**Table of effective hole mass and band gap for crystals that contain indium**

For 6 crystals that contain indium, the effective hole mass and band gap were calculated with LDA using VASP 6.6.1. The values are given below. Prior to these calculations, the geometries were relaxed using another method, PBE. The column with the mean atomic mass is derived from the formula, not from the calculated results.

```
crystal,structure,mean atomic mass (u),hole mass (mₑ),band gap (eV)
Al3InO6,Cm,29.18,5.49,2.460
Sc2AlInN4,I-4m2,35.97,0.68,1.349
Al2GaIn3N6,C2/m,46.02,0.59,0.973
In4Te2SeS,Pm,103.19,0.96,0.624
Sc2InBN4,I-4m2,33.95,0.52,0.595
AlGa3In2N6,C2/m,45.82,0.59,0.514
```

On the whole, band gap increases along with effective hole mass: where the effective hole mass is larger, the band gap is usually larger too. Exceptions exist, such as In4Te2SeS compared with Sc2AlInN4. The effective hole mass of In4Te2SeS (0.96 mₑ) is larger than that of Sc2AlInN4 (0.68 mₑ), but its band gap (0.624 eV) is smaller than 1.349 eV.